In the following table, 8 crystals of three elements are compared by their density, band gap and volume per atom. These values come from calculations with TM in VASP.

```
crystal                    density (g/cm³)  band gap (eV)  volume per atom (Å³)
BaPbO3 (cubic perovskite)            8.154           0.00                15.988
MgTiN2 (R-3m)                        4.261           0.38                 9.760
SrReF6 (R-3m)                        6.015           1.90                13.382
AlCuPd2 (P4/mmm)                     9.370           0.00                13.441
AlGa2N3 (Imm2)                       5.198           2.45                11.099
Rb2SeCl6 (Fm-3m)                     3.183           2.39                26.816
ZnPb3Te4 (P-43m)                     5.991           0.00                41.485
AuPd2Sn (P4/mmm)                    13.266           0.00                16.539
```

SrReF6 and ZnPb3Te4 have nearly the same density (6.015 g/cm³ and 5.991 g/cm³), but their band gap is clearly different, 1.90 eV for SrReF6 and 0.00 eV for ZnPb3Te4. On the whole, the band gap tends to be smaller where the density is higher. SrReF6 departs from this tendency: its density is higher than that of MgTiN2 (6.015 g/cm³ against 4.261 g/cm³), yet its band gap is larger (1.90 eV against 0.38 eV).